Here we look at 7 films that contain gallium. For each one, the table gives the band gap, ionisation energy and electron affinity as calculated with BLYP using VASP. The structures used here were relaxed beforehand with a different method, PBEsol.

```
crystal,crystal structure,film,band gap (eV),ionisation energy (eV),electron affinity (eV)
LiGaS2(100),Pna2_1,16.4 Å,2.441,5.81,3.37
LiGaSeS(100),Pmn2_1,9.7 Å,1.941,5.55,3.61
Al2GaN3(010),Imm2,18.7 Å,2.426,5.41,2.98
Al2GaIn2P5(11-20),R3m,8.0 Å,1.448,5.23,3.78
GaInTe2(11-20),R-3m,4.2 Å,0.493,4.95,4.45
GaAlN2(110),P4/mmm,18.6 Å,0.716,4.22,3.51
Sc2GaN3(001),I4/mmm,19.7 Å,0.315,3.25,2.94
```

As a general pattern, the ionisation energy tends to be higher where the band gap is larger. Some crystals may not follow it. Looking closely, Al2GaN3(010) and LiGaSeS(100) do not fit the pattern. The band gap is 2.426 eV for Al2GaN3(010) and 1.941 eV for LiGaSeS(100), while the ionisation energy is 5.41 eV for Al2GaN3(010) and 5.55 eV for LiGaSeS(100), so the ionisation energy of Al2GaN3(010) is lower. If we average separately, the 3 crystals that contain nitrogen reach a mean ionisation energy of 4.29 eV, and the rest reach 5.38 eV. Looking down the column, LiGaS2(100) has the highest ionisation energy in the table (5.81 eV), while Sc2GaN3(001) has the lowest (3.25 eV).